For 7 crystals of space group R3m, the net spin moment per atom, density, formation energy and mean nearest-neighbour distance were calculated with PBEsol. The program used was the unnamed code. The table below shows the results.

| crystal | net moment per atom (μB) | density (g/cm³) | formation energy (eV/atom) | mean nearest-neighbour distance (Å) |
|---|---|---|---|---|
| Fe3PO7 | 1.36 | 4.0 | -1.4760 | 1.7398 |
| SrCaRh3O8 | 0.04 | 5.5 | -1.5387 | 2.0406 |
| PrYO2F2 | 0.33 | 6.0 | -3.8241 | 2.3203 |
| Co3Cu3Sn2 | 0.32 | 9.6 | 0.1022 | 2.5310 |
| Ta5NbFe7 | 0.61 | 13.1 | -0.2324 | 2.5401 |
| MnZn4Sn | 0.00 | 7.7 | 0.1717 | 2.6614 |
| Mn3Cd2Te5 | 1.50 | 5.3 | -0.0646 | 2.7192 |

MnZn4Sn has the highest formation energy, 0.1717 eV/atom. PrYO2F2 has the lowest, -3.8241 eV/atom. The formation energy and the mean nearest-neighbour distance tend to rise together: a higher formation energy usually goes with a larger mean nearest-neighbour distance. Compare Fe3PO7 and PrYO2F2. Fe3PO7 has the higher formation energy, -1.4760 eV/atom against -3.8241 eV/atom. Its mean nearest-neighbour distance, however, is smaller: 1.7398 Å against 2.3203 Å. If we take the 3 crystals that contain oxygen, their average formation energy is -2.2796 eV/atom. The remaining crystals average -0.0058 eV/atom.